**Table of ionisation energy and minimum direct gap for films with (11-20) faces**

This update covers 9 films with (11-20) faces, with the ionisation energy and minimum direct gap of each calculated with LAK in VASP. The crystal structures were relaxed beforehand with r2SCAN.

| crystal | crystal structure | film | ionisation energy (eV) | minimum direct gap (eV) |
|---|---|---|---|---|
| GeTe(11-20) | R3m | 4.2 Å | 4.67 | 0.86 |
| CdS(11-20) | wurtzite | 4.1 Å | 6.50 | 2.81 |
| Sn2TeSe(11-20) | R-3m | 4.3 Å | 4.78 | 1.45 |
| Cs3BrCl2(11-20) | P-3m1 | 9.9 Å | 5.58 | 4.43 |
| Ge2SnTe2Se(11-20) | P3m1 | 8.4 Å | 4.87 | 1.09 |
| Al2PN(11-20) | P3m1 | 5.2 Å | 5.66 | 2.21 |
| MgHg2S3(11-20) | P3m1 | 4.1 Å | 6.20 | 2.23 |
| HgCdTe2(11-20) | P3m1 | 6.9 Å | 5.43 | 1.66 |
| AlSb(11-20) | wurtzite | 6.5 Å | 5.23 | 1.25 |

As a rough rule here, the higher the ionisation energy, the larger the minimum direct gap. The trend does not hold for MgHg2S3(11-20) compared with Cs3BrCl2(11-20). With 6.20 eV against 5.58 eV, MgHg2S3(11-20) has the higher ionisation energy, but its minimum direct gap of 2.23 eV is smaller than that of Cs3BrCl2(11-20), which is 4.43 eV. Averaged over the 4 crystals that contain tellurium, the minimum direct gap is 1.26 eV. The other crystals average 2.59 eV.